Here are 11 crystals that contain copper, and for each one we've got the mean nearest-neighbour distance and formation energy, computed with PET-OMAD-S using UPET 0.3.1.

| crystal | structure | mean nearest-neighbour distance (Å) | formation energy (eV/atom) |
|---|---|---|---|
| ZnCu | R-3m | 2.57 | −0.084 |
| Cu2SnS3 | Cc | 2.29 | −0.369 |
| ZnCuAgSiS4 | I-4 | 2.23 | −0.533 |
| CsRbCu2S4 | Amm2 | 2.48 | −0.572 |
| Al6Cu2Rh | P2/m | 2.49 | −0.266 |
| Zr2CuOs | P4/mmm | 2.80 | −0.308 |
| HfCu2P2 | P-3m1 | 2.35 | −0.669 |
| Al2Cu | Cmmm | 2.67 | −0.071 |
| Cu2ZnSnSe4 | I-4 | 2.42 | −0.367 |
| Cu3Au2Sn | C2 | 2.64 | −0.018 |
| Cu2SnS3 | Cm | 2.29 | −0.311 |

Cu3Au2Sn has the highest formation energy here, −0.018 eV/atom. At the other end is HfCu2P2, with −0.669 eV/atom. Roughly speaking, crystals with a higher formation energy tend to have a larger mean nearest-neighbour distance too.

Cu2SnS3 (Cm) and CsRbCu2S4 don't follow the trend. The formation energy of Cu2SnS3 (Cm) is −0.311 eV/atom, that of CsRbCu2S4 −0.572 eV/atom, yet Cu2SnS3 (Cm) has the smaller mean nearest-neighbour distance: 2.29 Å against 2.48 Å. The 4 crystals that contain sulfur have a mean formation energy of −0.446 eV/atom, the rest −0.255 eV/atom.